# Maximum gap near the Fermi level and distance to the site's neighbours across point defects in crystals that contain indium

The table lists the maximum gap near the Fermi level and distance to the site's neighbours of 14 point defects in crystals that contain indium, calculated with r2SCAN in the unnamed code.

```
crystal      crystal structure                                                             defect  max. gap near the Fermi level (eV)  mean distance to neighbours (Å)
Ca2In2O5                  Ima2                                         Ge-doped, cell of 36 atoms                               1.483                           1.7937
Zn2In2CdO6                 R3m                                         Al-doped, cell of 44 atoms                               0.912                           1.8114
InN                zinc blende                                                           12.5% Zr                               0.249                           2.0944
InGaZnO4                   R3m                                         Ag-doped, cell of 28 atoms                               0.609                           2.2083
InCd2AgS4                I-42m                                         Al-doped, cell of 40 atoms                               1.238                           2.2708
In2Si2O7                  C2/m                                         Sb-doped, cell of 55 atoms                               2.470                           2.2798
Mg2InPN4                Pmn2_1                                         Hg-doped, cell of 64 atoms                               1.843                           2.3178
InAgS2                    Fdd2  Zn-doped, −1% biaxial strain in the (110) plane, cell of 32 atoms                               0.728                           2.3669
AlGaInP3                  P3m1                                         Mg-doped, cell of 24 atoms                               1.526                           2.4963
Ga4In3As2P5                 Cm                                          S-doped, cell of 28 atoms                               1.051                           2.5161
InSe                         –                                  Ga-doped, sheet, cell of 32 atoms                               2.034                           2.5252
Ga3InAs4                 P-43m                                         Cd-doped, cell of 32 atoms                               0.491                           2.6097
AlIn3P4                  P-42m                    25% Se, −2.4% biaxial strain in the (001) plane                               1.120                           2.6626
InSb               zinc blende                                         Nb-doped, cell of 32 atoms                               0.231                           2.7650
```

These results do not tie the maximum gap near the Fermi level to the distance to the site's neighbours in any consistent way. Al-doped InCd2AgS4 and Sb-doped In2Si2O7 have nearly the same distance to the site's neighbours, 2.2708 Å and 2.2798 Å, but clearly different maximum gaps near the Fermi level, 1.238 eV and 2.470 eV. At 2.470 eV, the maximum gap near the Fermi level of Sb-doped In2Si2O7 is the largest in the set. Nb-doped InSb has the smallest, 0.231 eV.